The calculations used PBE+D3(BJ) in VASP 6.6.1 and cover 9 films that contain tin. For each, the table gives the ionisation energy, minimum direct gap and electron affinity. The geometries come from an earlier relaxation with PBEsol.

```
crystal          crystal structure             film  ionisation energy (eV)  minimum direct gap (eV)  electron affinity (eV)
ZnSnSbAs(11-20)                R3m           10.6 Å                   4.799                      0.4                   4.428
GeSn(110)              zinc blende  4.3 Å, H-capped                   4.869                      1.9                   3.346
SiGeSn(001)                   C2/m  5.3 Å, H-capped                   4.919                      1.3                   3.627
MgSnO3(0001)                   R-3            4.7 Å                   5.581                      3.3                   2.456
Cd2SnO4(010)                  Pbam           14.9 Å                   5.842                      0.6                   5.251
Sn3N4(0001)                 P6_3/m            3.4 Å                   6.066                      1.4                   4.821
SnO2(001)                   rutile            4.8 Å                   6.159                      0.8                   5.659
Sn3PbO8(010)                  Cmmm           10.3 Å                   7.171                      0.4                   6.843
GeSnO4(001)                 P2_1/c            9.8 Å                   7.504                      0.9                   6.632
```

The minimum direct gap mostly decreases as the electron affinity increases, so a larger electron affinity usually means a smaller minimum direct gap. GeSnO4(001) and ZnSnSbAs(11-20) run against this tendency. GeSnO4(001) has the larger electron affinity of the two (6.632 eV against 4.428 eV), yet its minimum direct gap is larger (0.9 eV against 0.4 eV).